This table holds 16 crystals of four elements. Each row gives the density, longitudinal speed of sound and transverse speed of sound, calculated with LDA in CP2K 2026.2.

| crystal | density (g/cm³) | longitudinal speed of sound (km/s) | transverse speed of sound (km/s) |
|---|---|---|---|
| Cd2HgSeS2 (P3m1) | 6.162 | 3.690 | 1.6 |
| Al2GaAg3Se6 (C2) | 5.401 | 4.152 | 1.9 |
| LaSc2S4I (P4/mmm) | 3.458 | 4.781 | 2.1 |
| ZnInCuSe3 (Cm) | 5.777 | 4.238 | 2.1 |
| InCuSeS (Cc) | 5.488 | 4.480 | 2.2 |
| RbKSn2O3 (R-3m) | 4.634 | 3.785 | 2.2 |
| AlGaBiAs (I2_12_12_1) | 6.050 | 4.120 | 2.4 |
| GeSnTeSe (P4/mmm) | 6.422 | 4.111 | 2.4 |
| Al3GaBiAs3 (R3m) | 4.997 | 4.719 | 2.7 |
| AlGaIn2S6 (R3) | 4.462 | 5.578 | 2.7 |
| Ga4Sb2AsP (I-4) | 5.413 | 4.768 | 2.8 |
| Ga4SbAsP2 (I-4) | 5.042 | 5.240 | 3.1 |
| Ga3InAsN3 (Cm) | 6.252 | 5.784 | 3.1 |
| AlGaAsP (I2_12_12_1) | 3.999 | 6.035 | 3.5 |
| Si4GeSnC2 (I-4) | 4.436 | 7.509 | 4.5 |
| YSc2InN4 (I4/mmm) | 5.994 | 7.905 | 4.6 |

Cd2HgSeS2 shows the lowest longitudinal speed of sound, 3.690 km/s. YSc2InN4 shows the highest, 7.905 km/s. Crystals with a higher transverse speed of sound mostly have a higher longitudinal speed of sound as well. LaSc2S4I has a transverse speed of sound of 2.1 km/s and a longitudinal speed of sound of 4.781 km/s. AlGaBiAs has a higher transverse speed of sound, 2.4 km/s. Its longitudinal speed of sound, 4.120 km/s, is nonetheless lower. This pair goes against the trend. The 5 crystals that contain selenium have a mean longitudinal speed of sound of 4.134 km/s. The others have a mean of 5.475 km/s.

Volumes from LDA are usually slightly smaller than measured, and densities are therefore slightly too high.